The table lists the bulk modulus and elastic constant C11 of 9 crystals of space group I-4m2, calculated with PET-MAD-S 1.6+D3(BJ) in UPET.

| crystal | bulk modulus (GPa) | C11 (GPa) |
|---|---|---|
| Al2BAsP2 | 96.96 | 176 |
| Zn3Te2S | 56.55 | 102 |
| AlGa2Sb3 | 51.69 | 94 |
| ZnCd4Te4Se | 43.29 | 67 |
| Ga3In2SbAs4 | 58.54 | 105 |
| Mg3Te2S | 42.61 | 70 |
| Mg5Te4S | 39.54 | 63 |
| Mg3Te2Se | 40.34 | 64 |
| AlGa2P3 | 81.78 | 157 |

The bulk modulus is highest for Al2BAsP2, with 96.96 GPa, and lowest for Mg5Te4S, with 39.54 GPa. On the whole, the elastic constant C11 increases with the bulk modulus, though the trend admits exceptions.

Take ZnCd4Te4Se and Mg3Te2S. The bulk modulus of ZnCd4Te4Se is higher, 43.29 GPa against 42.61 GPa, but its elastic constant C11, 67 GPa, is lower than that of Mg3Te2S, 70 GPa. Averaged over the 3 crystals that contain aluminium, the bulk modulus is 76.81 GPa, compared with 46.81 GPa for the remaining entries.

Such calculations leave open whether each of these crystals can be synthesized. Some of them have been described only theoretically.